**Computed Debye temperatures of crystals of space group R-3c that contain oxygen**

Below are 13 crystals of space group R-3c that contain oxygen. Their Debye temperatures come from calculations with PBE, run in VASP. The mean atomic mass follows from the formula alone. No calculation of the crystal is needed for it.

| crystal | elastic Debye temperature (K) | mean atomic mass (u) |
|---|---|---|
| LaAlO3 | 470.3 | 42.8 |
| Sr3LiNbO6 | 426.5 | 41.7 |
| NbCuO3 | 442.0 | 40.9 |
| Sr3LiTaO6 | 391.2 | 49.7 |
| Al2O3 | 986.1 | 20.4 |
| MgOsO3 | 420.1 | 52.5 |
| AlBO3 | 1020.1 | 17.2 |
| TaCuO3 | 405.2 | 58.5 |
| In2O3 | 412.7 | 55.5 |
| GaBO3 | 724.1 | 25.7 |
| Sr3CaPtO6 | 405.9 | 54.0 |
| Y2O3 | 478.2 | 45.2 |
| LaGaO3 | 474.1 | 51.3 |

The mean atomic mass and the Debye temperature tend to move in opposite directions. A crystal with a higher mean atomic mass usually has a lower Debye temperature. In2O3 and Sr3LiTaO6 go against this tendency. In2O3 has the higher mean atomic mass of the two (55.5 u and 49.7 u), but its Debye temperature of 412.7 K is higher than that of Sr3LiTaO6, which is 391.2 K. The same kind of exception appears for Y2O3 and NbCuO3. Although Y2O3 has the higher mean atomic mass of the two (45.2 u against 40.9 u), its Debye temperature of 478.2 K is higher than that of NbCuO3, which is 442.0 K. Of all the crystals here, AlBO3 has the highest Debye temperature, with 1020.1 K. The lowest Debye temperature is found for Sr3LiTaO6, with 391.2 K.